Crystals of space group I4/mmm that contain copper: formation energy, density and mean nearest-neighbour distance

The rows hold 8 crystals of space group I4/mmm that contain copper. Their formation energy, density and mean nearest-neighbour distance are calculated values, obtained with PBE in VASP 6.6.1. The mean atomic mass is not a calculated result. It follows from the formula.

| crystal | mean atomic mass (u) | formation energy (eV/atom) | density (g/cm³) | mean nearest-neighbour distance (Å) |
|---|---|---|---|---|
| LuAl8Cu4 | 49.62 | -0.287 | 5.4 | 2.64 |
| ScAl8Cu4 | 39.62 | -0.276 | 4.4 | 2.62 |
| YAl8Cu4 | 43.00 | -0.312 | 4.6 | 2.64 |
| Cu3AuBr4 | 88.40 | -0.061 | 6.9 | 2.67 |
| InCuSn | 99.03 | 0.061 | 7.4 | 2.85 |
| Cu3AuCl4 | 66.18 | -0.112 | 5.9 | 2.54 |
| LaAl8Cu4 | 46.84 | -0.314 | 4.9 | 2.66 |
| Mg2Cu5 | 52.33 | -0.041 | 6.2 | 2.60 |

The highest formation energy belongs to InCuSn (0.061 eV/atom), and the lowest formation energy to LaAl8Cu4 (-0.314 eV/atom). Where the formation energy is higher, the density is mostly higher too.

One exception is ScAl8Cu4. Its formation energy is higher than that of LaAl8Cu4, -0.276 eV/atom against -0.314 eV/atom. Yet its density is lower, 4.4 g/cm³ against 4.9 g/cm³. Down one group of the periodic table: ScAl8Cu4 -0.276 eV/atom, YAl8Cu4 -0.312 eV/atom, LaAl8Cu4 -0.314 eV/atom. The formation energy falls at each step.